The table below gives the mean nearest-neighbour distance and surface energy of 14 films with (001) faces. All values come from PET-OMAD-S calculations carried out in UPET.

| crystal | crystal structure | film | mean nearest-neighbour distance (Å) | surface energy (J/m²) |
|---|---|---|---|---|
| NiSi(001) | P2_13 | 11.3 Å | 2.3078 | 0.972 |
| Pd(001) | fcc | 3.9 Å | 2.7153 | 1.768 |
| LaSe(001) | rock salt | 18.3 Å | 2.9717 | 0.455 |
| BaF2(001) | Pnma | 16.0 Å | 2.5801 | 0.436 |
| IrRu2(001) | C2/m | 18.7 Å | 2.6091 | 3.274 |
| PdSbS(001) | P2_13 | 12.5 Å | 2.4749 | 0.521 |
| Ba2SnO4(001) | I4/mmm | 19.8 Å | 2.2405 | 0.513 |
| ZrO2(001) | P2_1/c | 5.2 Å | 1.9842 | 1.317 |
| RhGe(001) | P2_13 | 9.7 Å | 2.4716 | 1.264 |
| Ir(001) | fcc | 15.3 Å | 2.6699 | 3.098 |
| MgAg2(001) | Cmcm | 7.1 Å | 2.8291 | 0.893 |
| WMo6(001) | C2/m | 10.4 Å | 2.5944 | 3.301 |
| AlCo(001) | P2_13 | 4.5 Å | 2.2709 | 1.978 |
| Nb(001) | bcc | 9.8 Å | 2.7654 | 2.422 |

The data reveal no systematic link between the surface energy and the mean nearest-neighbour distance. LaSe(001) shows the largest mean nearest-neighbour distance in the table (2.9717 Å), while ZrO2(001) shows the smallest (1.9842 Å).